Indium-doped crystals: distance to the site's neighbours, change in volume per atom and substitution energy

Using UPET with PET-OMat-S, the distance to the site's neighbours, change in volume per atom and substitution energy were calculated for 10 indium-doped crystals, and the results are collected in the table below.

| crystal | crystal structure | defect | mean distance to neighbours (Å) | change in volume (%) | substitution energy (eV) |
|---|---|---|---|---|---|
| HgSiN2 | R3m | In-doped, cell of 28 atoms | 2.060 | 3.374 | 1.3 |
| SiC | P6_3mc | In-doped, cell of 32 atoms | 2.124 | 3.313 | 4.3 |
| Fe8Co3Ni | Pm-3m | In-doped, cell of 24 atoms | 2.494 | 2.000 | -0.3 |
| Zn2SiGeAs4 | I-4 | In-doped, cell of 32 atoms | 2.610 | 2.124 | 0.3 |
| MgSe | zinc blende | In-doped, cell of 54 atoms | 2.648 | 0.437 | 1.9 |
| LaAu2Si2 | I4/mmm | In-doped, −1% biaxial strain in the (001) plane, cell of 25 atoms | 2.709 | 1.677 | 0.8 |
| TiNbAl6 | C2/m | In-doped, cell of 24 atoms | 2.892 | 1.774 | 0.8 |
| Ta | bcc | In-doped, cell of 32 atoms | 2.938 | 0.552 | 0.5 |
| Sc4GaPt3 | R-3m | In-doped, cell of 32 atoms | 3.086 | 1.069 | 0.5 |
| Li2Mg2BiAs | P-4m2 | In-doped, cell of 24 atoms | 3.136 | 1.908 | 1.1 |

On the whole, the change in volume per atom tends to be smaller where the distance to the site's neighbours is larger. In-doped Li2Mg2BiAs departs from this tendency: its distance to the site's neighbours is larger than that of In-doped MgSe (3.136 Å against 2.648 Å), yet its change in volume per atom is larger (1.908 % against 0.437 %).